I calculated the density of states near the Fermi level and formation energy of 9 crystals that contain titanium with PBEsol in Quantum ESPRESSO 7.5, and the table below lists the results. The mean atomic mass is determined by the formula and is not a computed result.

| crystal | DOS within 0.2 eV of the Fermi level (states/eV per atom) | mean atomic mass (u) | formation energy (eV/atom) |
|---|---|---|---|
| TiTaRe2 (Pmmm) | 0.496 | 150.31 | −0.27 |
| TiNbMo2 (Imm2) | 0.843 | 83.17 | −0.13 |
| Hf4TiCN4 (R3m) | 0.306 | 82.99 | −1.77 |
| HfTi4CN4 (Imm2) | 0.357 | 43.80 | −1.77 |
| TiAl (WC type) | 1.245 | 37.42 | −0.26 |
| TiAl2Ni (P4/mmm) | 0.507 | 40.13 | −0.56 |
| Ti2MoSi6 (C222) | 0.288 | 40.02 | −0.66 |
| Ti2Al5Mo (Pmm2) | 0.596 | 40.82 | −0.33 |
| TiCuW2 (R3m) | 1.065 | 119.77 | 0.33 |

TiAl has the highest density of states near the Fermi level in the table, 1.245 states/eV per atom, and Ti2MoSi6 the lowest, 0.288 states/eV per atom. As a rule, a higher formation energy goes with a higher density of states near the Fermi level in this table. Ti2MoSi6 does not fit this: its formation energy is higher than that of HfTi4CN4 (−0.66 eV/atom against −1.77 eV/atom), yet its density of states near the Fermi level is lower (0.288 states/eV per atom against 0.357 states/eV per atom).